Using MACE and the MACE-MPA-0 method, we computed the longitudinal speed of sound and Poisson's ratio for 19 crystals that contain molybdenum, and the table gathers them in one place.

| crystal | structure | longitudinal speed of sound (km/s) | Poisson's ratio |
|---|---|---|---|
| Mo3Si4Ge2 | C2 | 7.5 | 0.24 |
| Mo3SiGe5 | C2 | 6.3 | 0.25 |
| WMoSbAsP2 | Cm | 5.2 | 0.29 |
| Al2RhMo | P4/mmm | 5.9 | 0.29 |
| Co2Mo | cubic Laves | 5.7 | 0.30 |
| MoB2 | I4_1/amd | 8.1 | 0.30 |
| HfMoN2 | P-6m2 | 6.3 | 0.31 |
| Cr3Mo | Fm-3m | 7.1 | 0.31 |
| CoMoSi | P-62m | 7.0 | 0.32 |
| TiAl4Mo | P2/c | 7.1 | 0.32 |
| WMo | Cmme | 6.0 | 0.32 |
| Co2AgMo | P4/mmm | 5.3 | 0.33 |
| ZrMoN2 | P-6m2 | 7.7 | 0.33 |
| NbW2Mo2 | Fmmm | 5.9 | 0.33 |
| NbMo7 | C2/m | 6.7 | 0.34 |
| Hf2MoN3 | I4/mmm | 6.1 | 0.34 |
| TiMo3N2 | Imm2 | 6.8 | 0.34 |
| V5Mo3 | P4/mmm | 6.3 | 0.40 |
| MoP2 | Pa-3 | 5.3 | 0.45 |

In this table, the Poisson's ratio and the longitudinal speed of sound show no clear relation to each other. Of all the crystals in the table, MoB2 has the highest longitudinal speed of sound, at 8.1 km/s, and WMoSbAsP2 has the lowest, at 5.2 km/s.